The table lists the formation energy, density and volume per atom of 8 crystals of space group P3m1, which I calculated with PBE in VASP 6.6.1. The mean atomic mass requires no calculation beyond the formula itself.

| crystal | formation energy (eV/atom) | density (g/cm³) | volume per atom (Å³) | mean atomic mass (u) |
|---|---|---|---|---|
| Ti2Si3C5 | -0.1787 | 3.45 | 11.56 | 24 |
| Zn2SnO3 | -1.2184 | 5.66 | 14.53 | 50 |
| Li6GaIn5 | -0.2756 | 4.83 | 19.64 | 57 |
| MgSnAs2 | -0.2563 | 4.24 | 28.68 | 73 |
| InAgSeO | -0.4792 | 6.15 | 21.45 | 79 |
| Ga4In4Sb4AsP3 | -0.1865 | 5.06 | 28.57 | 87 |
| Zn5HgTe4Se2 | -0.4454 | 5.77 | 28.67 | 100 |
| GeSn2Pb4C | 0.6244 | 7.22 | 33.08 | 144 |

At the top of the range in volume per atom is GeSn2Pb4C with 33.08 Å³, at the bottom Ti2Si3C5 with 11.56 Å³. Broadly, the volume per atom rises with the mean atomic mass across the table, though not in every case. Ga4In4Sb4AsP3 and MgSnAs2 go against this. Ga4In4Sb4AsP3 has the higher mean atomic mass of the two (87 u against 73 u), but its volume per atom of 28.57 Å³ is smaller than the 28.68 Å³ of MgSnAs2.